The elastic constant C13, elastic constant C44 and volume per atom given here for 6 crystals of space group P6_222 are computed values. They come from PBE calculations carried out with VASP 6.6.1.

```
crystal  C13 (GPa)  C44 (GPa)  volume per atom (Å³)
WSi2         143.1        137                13.620
MoSi2        124.0        142                13.545
WSn2          91.5         59                19.940
WPb2          79.8         32                22.786
VSi2          74.5        134                12.770
TiO2          68.5         10                20.163
```

Of all crystals listed, WPb2 has the largest volume per atom (22.786 Å³). VSi2 has the smallest volume per atom (12.770 Å³). Elastic constant C44 and volume per atom tend to move in opposite directions. Where the elastic constant C44 is higher, the volume per atom is usually smaller.

The trend does not hold for WSi2 and VSi2. WSi2 has a higher elastic constant C44 than VSi2 (137 GPa and 134 GPa). Its volume per atom of 13.620 Å³ is still larger than the 12.770 Å³ of VSi2. Of the crystals listed, 3 contain silicon. These have a mean volume per atom of 13.312 Å³, compared with 20.963 Å³ for the remainder.

Densities obtained with PBE are usually slightly too low. The reason is that PBE gives volumes slightly larger than measured.